**Mean nearest-neighbour distance and density of crystals that contain arsenic**

This table gives 7 crystals that contain arsenic with their mean nearest-neighbour distance and density, calculated in VASP with rev-vdW-DF2. The mean atomic mass column comes from the formula, not from the calculations.

| crystal | structure | mean atomic mass (u) | mean nearest-neighbour distance (Å) | density (g/cm³) |
|---|---|---|---|---|
| Mn2AsPS6 | Cm | 41 | 2.240 | 3.38 |
| AlB2As3 | Cmcm | 46 | 2.032 | 3.79 |
| AlBAs2 | Cmm2 | 47 | 2.068 | 3.44 |
| ScInAsCl | R3m | 68 | 2.634 | 3.83 |
| GaAs | wurtzite | 72 | 2.472 | 5.15 |
| GaInAsI | P-6m2 | 97 | 2.774 | 4.59 |
| SrPbAsI | R3m | 124 | 3.076 | 5.97 |

The largest mean nearest-neighbour distance belongs to SrPbAsI (3.076 Å), the smallest mean nearest-neighbour distance to AlB2As3 (2.032 Å). A larger mean nearest-neighbour distance generally goes with a higher mean atomic mass here, though not in every case. One exception: the mean nearest-neighbour distance of Mn2AsPS6 is larger than that of AlB2As3, 2.240 Å against 2.032 Å, yet its mean atomic mass, 41 u, is lower than 46 u.